For 14 crystals of space group I4/mmm, the table gives the Fermi velocity, formation energy and density of states near the Fermi level obtained from PBEsol calculations in SIESTA 5.4.2. The column of mean atomic mass needs no calculation, since it follows from the formula.

| crystal | mean atomic mass (u) | mean Fermi velocity (×10⁵ m/s) | formation energy (eV/atom) | DOS within 0.2 eV of the Fermi level (states/eV per atom) |
|---|---|---|---|---|
| Pd3Pt | 129 | 2.670 | -0.0152 | 2.02 |
| NiMo2 | 84 | 1.983 | 0.2285 | 1.48 |
| PtRh3 | 126 | 4.073 | -0.0189 | 1.47 |
| ZrTa2 | 151 | 3.720 | 0.0926 | 1.29 |
| Fe2CoNi | 57 | 2.820 | -0.0012 | 1.05 |
| Ta2Ru | 154 | 3.910 | -0.2806 | 0.87 |
| V2In | 72 | 3.480 | 0.0299 | 0.71 |
| TiNbAl2 | 49 | 3.928 | -0.3843 | 0.67 |
| MgPd3 | 86 | 2.937 | -0.4557 | 0.63 |
| Fe2NiPt | 91 | 4.509 | -0.1504 | 0.60 |
| CaMg2 | 30 | 6.831 | -0.0668 | 0.54 |
| Hf2Au | 185 | 5.052 | -0.4617 | 0.36 |
| CaAu3 | 158 | 9.043 | -0.5252 | 0.35 |
| NbGe2 | 79 | 6.890 | -0.3515 | 0.31 |

Crystals with a higher formation energy mostly have a higher density of states near the Fermi level as well. With a formation energy of 0.0926 eV/atom, ZrTa2 exceeds Pd3Pt (-0.0152 eV/atom) in this respect, yet the density of states near the Fermi level of ZrTa2, 1.29 states/eV per atom, is lower than that of Pd3Pt, 2.02 states/eV per atom. The highest formation energy in the table belongs to NiMo2 (0.2285 eV/atom), the lowest to CaAu3 (-0.5252 eV/atom). On average, the formation energy is 0.0256 eV/atom for the 3 crystals that contain nickel and -0.2216 eV/atom for the rest.